Computed change in volume per atom and distance to the site's neighbours: germanium-doped crystals

UPET calculations with PET-OMat-S+D3(BJ) give the change in volume per atom and distance to the site's neighbours listed here for 7 germanium-doped crystals.

| crystal | crystal structure | defect | change in volume (%) | mean distance to neighbours (Å) |
|---|---|---|---|---|
| Sb2Se3 | Pnma | Ge-doped, cell of 40 atoms | -0.46 | 2.849 |
| Al3BSb2As2 | Pmm2 | Ge-doped, cell of 32 atoms | 2.86 | 2.640 |
| InSb | zinc blende | Ge-doped, cell of 32 atoms | -1.52 | 2.626 |
| Ga2TeSe | P3m1 | Ge-doped, cell of 32 atoms | -0.01 | 2.618 |
| BiSbS2I2 | Pmc2_1 | Ge-doped, cell of 24 atoms | -1.59 | 2.516 |
| Al3As2P | I-4m2 | Ge-doped, cell of 30 atoms | -0.03 | 2.419 |
| SiO2 | I4/mcm | Ge-doped, cell of 24 atoms | 1.19 | 1.798 |

No clear trend links the distance to the site's neighbours to the change in volume per atom in these crystals. The distance to the site's neighbours barely separates Ge-doped Al3BSb2As2 from Ge-doped Ga2TeSe (2.640 Å, 2.618 Å). The change in volume per atom does: 2.86 % for Ge-doped Al3BSb2As2, -0.01 % for Ge-doped Ga2TeSe.